The following values of ionisation energy, electron affinity and band gap were obtained by calculation for 6 films that contain phosphorus. All calculations used RPBE as implemented in VASP. Structural relaxation had been carried out earlier with PBEsol, not with the method of these calculations.

<table>
<tr><th>crystal</th><th>crystal structure</th><th>film</th><th>ionisation energy (eV)</th><th>electron affinity (eV)</th><th>band gap (eV)</th></tr>
<tr><td>Al2InAsP2(11-20)</td><td>P3m1</td><td>8.0 Å</td><td>5.383</td><td>4.03</td><td>1.35</td></tr>
<tr><td>GaBP2(11-20)</td><td>P3m1</td><td>3.5 Å</td><td>5.499</td><td>4.19</td><td>1.31</td></tr>
<tr><td>Al2AsP(11-20)</td><td>R3m</td><td>5.9 Å</td><td>5.373</td><td>5.03</td><td>0.35</td></tr>
<tr><td>PtP2(001)</td><td>Pa-3</td><td>5.7 Å</td><td>5.296</td><td>4.75</td><td>0.54</td></tr>
<tr><td>AlIn2P2N(11-20)</td><td>P3m1</td><td>5.8 Å</td><td>5.002</td><td>4.28</td><td>0.72</td></tr>
<tr><td>Al5As2P3(100)</td><td>Imm2</td><td>7.9 Å</td><td>5.544</td><td>4.19</td><td>1.35</td></tr>
</table>

The data indicate that a smaller band gap is usually found alongside a larger electron affinity.